Below are 13 crystals of space group Pmm2 that contain oxygen. Their mean nearest-neighbour distance and band gap come from PBEsol calculations carried out in GPAW 26.7.0. The mean atomic mass is not a result of the calculations. It follows from the formula.

| crystal | mean nearest-neighbour distance (Å) | band gap (eV) | mean atomic mass (u) |
|---|---|---|---|
| ZrTiSn2O6 | 1.9936 | 1.4 | 47.3 |
| ZrTiTa2O8 | 2.0182 | 0.0 | 52.4 |
| V2O5 | 1.7471 | 0.0 | 26.0 |
| BaVSO2 | 2.1254 | 0.0 | 50.5 |
| Na2ZnGeO4 | 2.0297 | 0.0 | 31.0 |
| YCuTeO | 2.2637 | 0.0 | 74.0 |
| KScZr2O6 | 2.0629 | 3.6 | 36.2 |
| Hf3TiO8 | 2.0042 | 2.7 | 59.3 |
| CaHf2PbO6 | 2.1130 | 3.2 | 70.0 |
| Ba2TaBiO6 | 2.1271 | 1.8 | 76.1 |
| BaSn2PbO6 | 2.1748 | 1.0 | 67.8 |
| ZrTiNb2O8 | 2.0005 | 0.0 | 37.7 |
| ZrTiPb2O6 | 2.0323 | 2.2 | 64.9 |

YCuTeO has the largest mean nearest-neighbour distance in the table, 2.2637 Å, and V2O5 the smallest, 1.7471 Å. Crystals with a larger mean nearest-neighbour distance mostly have a higher mean atomic mass as well.

KScZr2O6 and Hf3TiO8 go against this tendency: KScZr2O6 has the larger mean nearest-neighbour distance (2.0629 Å against 2.0042 Å), yet its mean atomic mass, 36.2 u, is lower than that of Hf3TiO8, 59.3 u. BaVSO2 and Ba2TaBiO6 show that a similar mean nearest-neighbour distance need not mean a similar mean atomic mass. The mean nearest-neighbour distances are 2.1254 Å and 2.1271 Å, the mean atomic masses 50.5 u and 76.1 u.